For 6 crystals that contain cobalt, the density of states near the Fermi level and maximum atomic spin moment were calculated with rSCAN using VASP. The results are tabulated below. The geometries came from an earlier relaxation with LDA. No calculation was needed for the mean atomic mass, which followed from the formula.

```
crystal            DOS within 0.2 eV of the Fermi level (states/eV per atom)  max. spin moment of an atom (μB)  mean atomic mass (u)
Fe2Co2Ni (I4mm)                                                         0.69                             2.681                  57.6
CoNi2Cu (Cmmm)                                                          0.80                             1.936                  60.0
FeCoPb2O6 (Fm-3m)                                                       0.49                             3.042                  62.5
MnGa2Co (Heusler)                                                       0.37                             3.373                  63.3
Fe2Co2Pd (I4mm)                                                         0.46                             3.043                  67.2
Fe2Co2Pt (I4mm)                                                         0.48                             3.035                  84.9
```

The maximum atomic spin moment mostly fell as the density of states near the Fermi level rose across the table. FeCoPb2O6 (density of states near the Fermi level 0.49 states/eV per atom, maximum atomic spin moment 3.042 μB) and Fe2Co2Pt (density of states near the Fermi level 0.48 states/eV per atom, maximum atomic spin moment 3.035 μB) did not fit: the crystal with the higher density of states near the Fermi level had the larger maximum atomic spin moment.

The largest maximum atomic spin moment in the table belonged to MnGa2Co (3.373 μB), the smallest to CoNi2Cu (1.936 μB). The series Fe2Co2Ni 2.681 μB, Fe2Co2Pd 3.043 μB, Fe2Co2Pt 3.035 μB differed in one element only, taken down a group, yet the maximum atomic spin moment went up at some steps and down at others.